### Comparison of crystals that contain indium by minimum optical phonon frequency and elastic constant C13

The minimum optical phonon frequency and elastic constant C13 of 6 crystals that contain indium follow, all computed in SevenNet with SevenNet-0+D3(BJ).

| crystal | structure | min. optical phonon at Γ (cm⁻¹) | C13 (GPa) |
|---|---|---|---|
| AlGaIn2O6 | R-3 | 93.2 | 73.85 |
| In3BiO6 | R3 | 103.6 | 97.22 |
| Ga2InBiO6 | P-3m1 | 62.0 | 135.48 |
| InSe | R3m | 15.9 | 11.93 |
| AlGaIn2Sb4 | R3m | 28.1 | 35.42 |
| GaInTeSe | R3m | 25.2 | 16.92 |

Crystals with a higher elastic constant C13 tend to have a higher minimum optical phonon frequency as well. Not every pair follows the rule. The elastic constant C13 of Ga2InBiO6 is higher than that of AlGaIn2O6, 135.48 GPa against 73.85 GPa, yet its minimum optical phonon frequency, 62.0 cm⁻¹, is lower than that of AlGaIn2O6, 93.2 cm⁻¹. Crystals that contain oxygen (3 in the table) average 86.3 cm⁻¹ in minimum optical phonon frequency, against 23.1 cm⁻¹ for the others.